Results for films that contain cadmium: ionisation energy, mean nearest-neighbour distance, band gap and surface energy

I ran LDA calculations in CP2K for 13 films that contain cadmium, and the table gives the resulting ionisation energy, mean nearest-neighbour distance, band gap and surface energy.

| crystal | crystal structure | film | ionisation energy (eV) | mean nearest-neighbour distance (Å) | band gap (eV) | surface energy (J/m²) |
|---|---|---|---|---|---|---|
| CdGeO3(11-20) | R-3c | 5.3 Å | 6.50 | 1.8972 | 1.28 | 0.9 |
| CdAs(010) | Pbca | 7.8 Å | 4.70 | 2.5376 | 0.68 | 0.6 |
| CdGeAs2(110) | I-42d | 4.2 Å | 5.39 | 2.3954 | 1.01 | 0.6 |
| CdBiS2Cl(001) | Pnma | 12.5 Å | 5.27 | 2.5448 | 0.86 | 0.6 |
| ZnCd4Se2S3(100) | Imm2 | 6.2 Å | 5.91 | 2.4165 | 1.70 | 0.5 |
| CdZnS2(11-20) | R3m | 3.9 Å | 6.27 | 2.3044 | 2.53 | 0.4 |
| CdSe(110) | zinc blende | 10.8 Å | 5.72 | 2.5827 | 1.17 | 0.4 |
| Cd2SeS(11-20) | P3m1 | 8.4 Å | 6.06 | 2.4965 | 1.67 | 0.4 |
| Zn3Cd2Se2S3(11-20) | R3m | 3.9 Å | 6.07 | 2.2951 | 2.51 | 0.4 |
| Cd2TeSe(11-20) | P3m1 | 8.9 Å | 5.68 | 2.6248 | 1.52 | 0.3 |
| CdSnTe2(11-20) | R-3m | 4.4 Å | 5.11 | 2.8087 | 0.73 | 0.3 |
| Cd2HgTe2Se(11-20) | P3m1 | 4.5 Å | 5.46 | 2.6503 | 1.81 | 0.3 |
| CdPbSeS(11-20) | R3m | 4.0 Å | 5.27 | 2.5617 | 1.61 | 0.3 |

The mean nearest-neighbour distance and the surface energy broadly move in opposite directions. Crystals with a larger mean nearest-neighbour distance mostly have a lower surface energy. Compare CdAs(010) with Zn3Cd2Se2S3(11-20). The mean nearest-neighbour distance is 2.5376 Å for CdAs(010) and 2.2951 Å for Zn3Cd2Se2S3(11-20), so it is larger for CdAs(010), yet the surface energy of CdAs(010), 0.6 J/m², is higher than the 0.4 J/m² of Zn3Cd2Se2S3(11-20). CdBiS2Cl(001) and CdZnS2(11-20) form a further exception: CdBiS2Cl(001) has the larger mean nearest-neighbour distance (2.5448 Å against 2.3044 Å), yet its surface energy of 0.6 J/m² is higher than the 0.4 J/m² of CdZnS2(11-20). CdBiS2Cl(001) and CdPbSeS(11-20) are practically equal in mean nearest-neighbour distance (2.5448 Å, 2.5617 Å) yet differ clearly in surface energy (0.6 J/m², 0.3 J/m²).